## The minimum direct gaps of crystals of space group Cm

VASP was used to compute the minimum direct gaps of 9 crystals of space group Cm with LAK. The table collects the results. The structures used here were not relaxed with the same method. They had been relaxed with PBE+D3(BJ) first. Do not count the mean atomic mass among the results. You can work it out from the formula.

```
crystal        minimum direct gap (eV)  mean atomic mass (u)
Bi2Sb2Te5Se                        0.3                137.85
Bi2Sb2Te3Se3                       0.4                128.12
Bi2Sb2Te3S3                        0.4                114.05
Sc2BiSbTe2Se4                      0.7                 99.17
Hf4Se7S                            0.9                108.23
In6Se5S                            1.2                 92.99
SnSeS                              1.4                 76.58
W2MoSeS5                           1.6                 78.10
WMoS4                              1.8                 68.01
```

A rough rule holds in this set. A larger minimum direct gap tends to come with a lower mean atomic mass. Treat it as a tendency only. Here is a case that breaks the rule. Hf4Se7S has a minimum direct gap of 0.9 eV, Sc2BiSbTe2Se4 one of 0.7 eV. So the minimum direct gap is larger for Hf4Se7S. Its mean atomic mass is 108.23 u, though, and that is higher than 99.17 u for Sc2BiSbTe2Se4. In this set, WMoS4 has the largest minimum direct gap: 1.8 eV. Bi2Sb2Te5Se lies at the other end, with 0.3 eV.

A word of caution. These calculations do not show whether a crystal can be made. Some of the crystals here exist only on paper.